Surface energy, ionisation energy and minimum direct gap of films that contain lead

r2SCAN calculations in GPAW 26.7.0 give the surface energy, ionisation energy and minimum direct gap of the 14 films that contain lead listed here.

```
crystal           crystal structure    film  surface energy (J/m²)  ionisation energy (eV)  minimum direct gap (eV)
Ca2PbO4(010)                   Pbam  14.6 Å                    1.2                     5.2                     2.21
MgPbSeS(11-20)                P-6m2   9.9 Å                    0.4                     5.3                     1.38
PbSO3(010)                   P2_1/m  10.6 Å                    0.4                     6.3                     3.43
Pb5SeS4(100)                   C2/m  12.3 Å                    0.4                     5.0                     1.24
Pb4Te3S(100)                   C2/m  14.5 Å                    0.4                     5.4                     1.36
HgPbS2(11-20)                   R3m   6.1 Å                    0.3                     5.5                     1.82
MgPb2Te2Se(110)                I4mm   9.4 Å                    0.2                     4.7                     1.21
Pb2SeS(11-20)                  R-3m   4.3 Å                    0.2                     5.0                     2.07
PbCl2(010)                     Pnma   6.7 Å                    0.2                     7.6                     3.20
SnPbTeS(100)                   Pmmn   8.7 Å                    0.2                     4.3                     0.69
CdSnPbTe3(11-20)               P3m1   8.8 Å                    0.2                     4.9                     1.10
SnPbTe2(110)                 P4/mmm   6.4 Å                    0.1                     4.3                     1.02
SnPb4S5(010)                   Immm   5.8 Å                    0.1                     4.4                     1.76
Sn2Pb3S5(010)                  C2/m  11.7 Å                    0.1                     4.5                     1.56
```

The largest minimum direct gap in the table belongs to PbSO3(010), 3.43 eV, the smallest to SnPbTeS(100), 0.69 eV. As a rule, where the minimum direct gap is larger, the ionisation energy is higher too. One exception is SnPb4S5(010). Its minimum direct gap is larger than that of Pb5SeS4(100), 1.76 eV against 1.24 eV, but its ionisation energy is lower, 4.4 eV against 5.0 eV.